### Mean nearest-neighbour distance, shear modulus and bulk modulus of crystals that contain zinc

The numbers in this table are calculated, not measured: mean nearest-neighbour distance, shear modulus and bulk modulus for 11 crystals that contain zinc, from SevenNet-0 runs in SevenNet.

| crystal | mean nearest-neighbour distance (Å) | shear modulus (GPa) | bulk modulus (GPa) |
|---|---|---|---|
| ZnAgPO4 (I-4) | 1.74 | 18 | 51 |
| MgZn4CdO6 (Cm) | 2.01 | 36 | 122 |
| MgZnCdO3 (Cm) | 2.03 | 33 | 112 |
| MgZnSn2O6 (R3) | 2.06 | 51 | 143 |
| ZnAl2S4 (spinel) | 2.38 | 39 | 84 |
| MgZnIn4S8 (F-43m) | 2.50 | 19 | 62 |
| ZnCd4HgS6 (Cm) | 2.50 | 16 | 54 |
| Zn3CdSe4 (P-43m) | 2.52 | 18 | 54 |
| Zn2Hg2Te3Se (Pmm2) | 2.67 | 12 | 41 |
| Li4Mg2ZnCdAg8 (P2/m) | 2.77 | 8 | 56 |
| Ba2Ca2LiMg3Zn4 (Pm) | 3.06 | 8 | 25 |

There is a general tendency for a larger mean nearest-neighbour distance to come with a lower shear modulus. Compare ZnAl2S4 with ZnAgPO4: mean nearest-neighbour distance is 2.38 Å and 1.74 Å, shear modulus is 39 GPa and 18 GPa. So ZnAl2S4 has the larger mean nearest-neighbour distance but the higher shear modulus. Ba2Ca2LiMg3Zn4 comes out with the largest mean nearest-neighbour distance, 3.06 Å. The smallest mean nearest-neighbour distance belongs to ZnAgPO4, at 1.74 Å.

These results don't settle whether each crystal can be made. Some of them exist only on paper.